rev-vdW-DF2 calculations in Quantum ESPRESSO gave the lattice parameter a and lattice parameter b listed here for 7 crystals of space group Pmm2 that contain carbon.

```
crystal  a (Å)  b (Å)
SiPb2C    3.17   3.56
GePb4C3   2.84   3.50
GeSn4C3   3.03   3.50
SiPbC2    2.68   3.15
Si4GeC3   2.83   3.03
TaSiC2    2.59   2.89
Si3GeC4   2.61   2.85
```

In most pairs of crystals, the one with the larger lattice parameter a also has the larger lattice parameter b. Compare Si4GeC3 and SiPbC2: the lattice parameter a is 2.83 Å against 2.68 Å, so larger for Si4GeC3, but the lattice parameter b of Si4GeC3, 3.03 Å, is smaller than the 3.15 Å of SiPbC2.